Band gap and density across crystals that contain chlorine

The band gap and density below were calculated for 15 crystals that contain chlorine with r2SCAN, using GPAW 26.7.0.

| crystal | band gap (eV) | density (g/cm³) |
|---|---|---|
| Co4AsC2Cl (P-6m2) | 0.000 | 7.10 |
| Cs2SnPCl (P-6m2) | 0.000 | 3.57 |
| CsRbPdBr3Cl3 (C2) | 0.812 | 3.98 |
| CsCrCl3 (C2/m) | 0.838 | 3.40 |
| NaCuCl2 (R-3m) | 1.994 | 3.45 |
| Cs2SnBr4Cl2 (I4/mmm) | 1.999 | 4.07 |
| Cs2PtCl6 (Fm-3m) | 2.275 | 4.10 |
| NaCdCl3 (cubic perovskite) | 2.571 | 2.92 |
| Rb2SeCl6 (Fm-3m) | 2.644 | 3.03 |
| K2GeSnCl6 (Pm) | 3.385 | 2.68 |
| Cs2LiInCl6 (Fm-3m) | 3.530 | 3.62 |
| KAs4ClO6 (P6/mmm) | 3.930 | 3.64 |
| Li3ICl2 (I4/mmm) | 5.270 | 2.90 |
| CsK3Cl4 (Pm-3m) | 5.276 | 2.35 |
| NaLi3Cl4 (Pm-3m) | 6.767 | 2.11 |

Crystals with a higher density mostly have a smaller band gap. Compare Cs2PtCl6 and Cs2SnPCl: the density of Cs2PtCl6 is higher (4.10 g/cm³ against 3.57 g/cm³), but its band gap is larger (2.275 eV against 0.000 eV).